I ran LDA calculations in the unnamed plane-wave code for 7 crystals of space group P3m1. The table gives their electronic permittivity, minimum direct gap, static permittivity and mean nearest-neighbour distance.

```
crystal     electronic relative permittivity  minimum direct gap (eV)  static relative permittivity  mean nearest-neighbour distance (Å)
Al3AsP2                                  8.7                     2.40                          10.8                               2.3651
CaZnO2                                   4.2                     1.71                           9.6                               1.9965
Al2InP3                                  9.1                     1.89                          11.4                               2.3728
Al2AsP                                   8.9                     2.06                          11.0                               2.3806
Mg6TeSe3S2                               4.8                     1.41                           7.4                               2.5008
Al2GaP3                                  9.1                     2.04                          11.2                               2.3450
ZrPCl                                   10.9                     1.75                          21.3                               2.5466
```

The static permittivity ranges from 7.4 for Mg6TeSe3S2 to 21.3 for ZrPCl. Crystals with a higher static permittivity mostly have a higher electronic permittivity as well. It is a tendency, not a strict rule. CaZnO2 and Mg6TeSe3S2 go against this. CaZnO2 has the higher static permittivity, 9.6 against 7.4. Yet its electronic permittivity is lower, 4.2 against 4.8.